# Results for crystals that contain oxygen: longitudinal speed of sound, maximum zone-centre phonon frequency without LO shift and mean nearest-neighbour distance

Values of longitudinal speed of sound, maximum zone-centre phonon frequency without LO shift and mean nearest-neighbour distance for 11 crystals that contain oxygen are given below. They were calculated with SevenNet 0.13.0 at the SevenNet-0 level.

```
crystal,structure,longitudinal speed of sound (km/s),"max. phonon at Γ, no LO shift (cm⁻¹)",mean nearest-neighbour distance (Å)
KSrNb2O6,P4/mmm,7.47,655.6,2.1988
CaRuO3,Cmcm,6.29,527.2,2.0896
Sc3InO6,Cm,6.68,635.0,2.0580
MgCo2O3,Imm2,5.82,483.6,1.9853
ZnCd4O5,R-3m,5.02,425.7,2.3303
Mg4Cd3O7,Imm2,5.68,546.3,2.0481
BaZrTi2O7,Imma,6.95,883.2,2.0370
LaGa2BiO6,P4/mmm,5.90,630.1,2.1144
HfTiNb2O8,Pm,6.82,655.9,2.0160
BaHf2PbO6,Pmm2,5.25,699.6,2.1993
MgWO4,Cmcm,4.13,921.6,1.8542
```

The highest longitudinal speed of sound is found for KSrNb2O6, with 7.47 km/s. The lowest is found for MgWO4, with 4.13 km/s. We find no clear trend of the longitudinal speed of sound with the maximum zone-centre phonon frequency without LO shift in this set. The 3 crystals that contain magnesium have a mean longitudinal speed of sound of 5.21 km/s. The others have a mean of 6.30 km/s.